Using optB88-vdW in CP2K 2026.2, we computed the change in volume per atom and distance to the site's neighbours of 11 point defects in crystals that contain tantalum. The table summarizes what came out.

| crystal | crystal structure | defect | change in volume (%) | mean distance to neighbours (Å) |
|---|---|---|---|---|
| TaWMo2Si8 | Pmmm | 12.5% In | 6.11 | 2.822 |
| TaNbTe2SeS | P3m1 | P-doped, cell of 36 atoms | 0.39 | 2.472 |
| HfTaC2 | R-3m | 25% Sc | 1.14 | 2.288 |
| Ta2WMoSi8 | Cmm2 | 25% Nb | 0.08 | 2.682 |
| TaWTe2Se2 | P3m1 | Cl-doped, cell of 24 atoms | -1.35 | 2.560 |
| TaS2 | P6_3/mmc | 25% Cl | -0.51 | 2.542 |
| TaNbC2 | R-3m | Zr-doped, cell of 28 atoms | 0.95 | 2.300 |
| TaWTeS3 | P3m1 | 8.33% Cl | 0.16 | 2.600 |
| TaMo2C3 | P-6m2 | 16.7% S | 5.73 | 2.504 |
| HfTaSe4 | P-3m1 | S-doped, cell of 24 atoms | -0.79 | 2.525 |
| TaMoS4 | P-6m2 | 6.25% As | 0.93 | 2.645 |

- The distance to the site's neighbours spans a range from 2.288 Å for HfTaC2 with 25% Sc up to 2.822 Å for TaWMo2Si8 with 12.5% In.
- In this table, distance to the site's neighbours and change in volume per atom show no clear relation to each other.
- For the 3 crystals that contain carbon, the mean distance to the site's neighbours comes to 2.364 Å. For all others it comes to 2.606 Å.
- With almost equal distance to the site's neighbours, 2.504 Å for TaMo2C3 with 16.7% S and 2.525 Å for S-doped HfTaSe4, the two crystals still differ clearly in change in volume per atom, at 5.73 % and -0.79 %.